We calculated the minimum direct gap, electron affinity and ionisation energy of 11 films with (110) faces with r2SCAN, using GPAW, and collected the results in the table.

\begin{tabular}{lrrrrr}
\hline
crystal & crystal structure & film & minimum direct gap (eV) & electron affinity (eV) & ionisation energy (eV) \\
\hline
K2SiF6(110) & Fm-3m & 8.6 Å & 7.857 & 0.9 & 8.73 \\
BAs(110) & zinc blende & 16.9 Å & 1.805 & 4.7 & 5.28 \\
SiO2(110) & I-42d & 10.6 Å & 4.480 & 4.0 & 8.45 \\
AlAs(110) & zinc blende & 12.2 Å & 1.956 & 4.2 & 5.62 \\
Ge(110) & Ia-3 & 7.4 Å, H-capped & 0.848 & 3.7 & 4.59 \\
GaP(110) & zinc blende & 9.7 Å & 1.946 & 4.3 & 5.61 \\
HgS(110) & zinc blende & 4.2 Å & 1.484 & 4.3 & 5.75 \\
AlN(110) & zinc blende & 20.1 Å & 3.477 & 2.5 & 5.83 \\
KCl(110) & – & 8 Å, K at the surface & 5.003 & 0.8 & 5.83 \\
SnC(110) & zinc blende & 10.8 Å, H-capped & 1.934 & 2.7 & 4.60 \\
LiCl(110) & rock salt & 10.7 Å & 5.874 & 1.2 & 7.04 \\
\hline
\end{tabular}

Among these crystals, Ge(110) has the smallest minimum direct gap (0.848 eV) and K2SiF6(110) the largest (7.857 eV). Where the minimum direct gap is larger, the ionisation energy is usually higher too. An exception is GaP(110): its minimum direct gap is larger than that of HgS(110) (1.946 eV against 1.484 eV), yet its ionisation energy is lower (5.61 eV against 5.75 eV).